Calculated elastic constant C11 and elastic constant C12 of crystals of space group P-3m1

The table lists the calculated elastic constant C11 and elastic constant C12 of 11 crystals of space group P-3m1. All values were obtained with MACE-MPA-0 in MACE 0.3.16.

| crystal | C11 (GPa) | C12 (GPa) |
|---|---|---|
| Rb3Cr2AgO8 | 34.38 | 28.5 |
| LaSc2BiO6 | 194.76 | 109.3 |
| CoCuPd | 275.89 | 123.5 |
| Gd2SeO2 | 174.12 | 76.3 |
| CrAuTe2 | 90.08 | 68.1 |
| SrNbAl2O6 | 163.60 | 105.0 |
| Lu2GaInO6 | 216.98 | 217.8 |
| Ga4In2Au3 | 81.92 | 51.6 |
| Ce2TiO6 | 272.12 | 143.2 |
| VMnP2 | 203.86 | 93.9 |
| NiRu2 | 507.96 | 172.1 |

Where the elastic constant C12 is higher, the elastic constant C11 is mostly higher too. An exception to this trend is Lu2GaInO6: its elastic constant C12 is higher than that of CoCuPd (217.8 GPa vs 123.5 GPa), yet its elastic constant C11 is lower (216.98 GPa vs 275.89 GPa). The elastic constant C12 is highest for Lu2GaInO6 (217.8 GPa) and lowest for Rb3Cr2AgO8 (28.5 GPa).